We calculated the band gap and mean nearest-neighbour distance of 14 sheets that contain aluminium. The method was PBE, and the program was VASP.

| crystal | band gap (eV) | mean nearest-neighbour distance (Å) |
|---|---|---|
| Al2Ga4Se3S3 | 2.23 | 2.3784 |
| Al2SeS2 | 0.56 | 2.2829 |
| AlInTe2S | 0.00 | 2.7260 |
| AlIn5Se6 | 1.51 | 2.6014 |
| Al4GaInSe6 | 2.11 | 2.4734 |
| Al6TeSe3S2 | 2.00 | 2.4328 |
| Al3GaIn2Se6 | 2.12 | 2.4861 |
| ScAl3In2Te6S3 | 0.00 | 2.7078 |
| Al5GaSe6 | 2.04 | 2.4674 |
| MnAlGaSe4 | 0.00 | 2.4614 |
| AlGaCdS4 | 0.00 | 2.3859 |
| AlCuAsI | 0.00 | 2.4847 |
| Al3In3Se4S2 | 2.06 | 2.4610 |
| Al4TeSeS2 | 1.53 | 2.3959 |

The mean nearest-neighbour distance of Al4GaInSe6 (2.4734 Å) is close to that of AlCuAsI (2.4847 Å). The band gap, however, is 2.11 eV for Al4GaInSe6 and 0.00 eV for AlCuAsI. No clear trend links the mean nearest-neighbour distance to the band gap here. The mean band gap is 1.62 eV for the 10 crystals that contain selenium. It is 0.00 eV for all other crystals listed.